Crystals of space group Cmcm: calculated density, density of states near the Fermi level and volume per atom

For 8 crystals of space group Cmcm, we calculated the density, density of states near the Fermi level and volume per atom with r2SCAN+SOC, using the unnamed plane-wave code. The results are collected in the table below.

| crystal | density (g/cm³) | DOS within 0.2 eV of the Fermi level (states/eV per atom) | volume per atom (Å³) |
|---|---|---|---|
| ThIr | 15.084 | 0.574 | 23.352 |
| Cu2Pt | 13.837 | 0.308 | 12.888 |
| ThGa | 9.763 | 0.856 | 25.662 |
| TiCu2 | 7.416 | 0.511 | 13.058 |
| AlCu2 | 6.926 | 0.272 | 12.313 |
| Ti2Nb | 5.942 | 1.214 | 17.573 |
| Ti2V | 5.128 | 1.212 | 15.831 |
| ScSi2 | 3.328 | 0.352 | 16.819 |

In general, the density of states near the Fermi level is higher where the volume per atom is larger, with some exceptions. An example that departs from the trend is ThIr. Its volume per atom of 23.352 Å³ lies above the 15.831 Å³ of Ti2V, yet its density of states near the Fermi level is lower: 0.574 states/eV per atom against 1.212 states/eV per atom.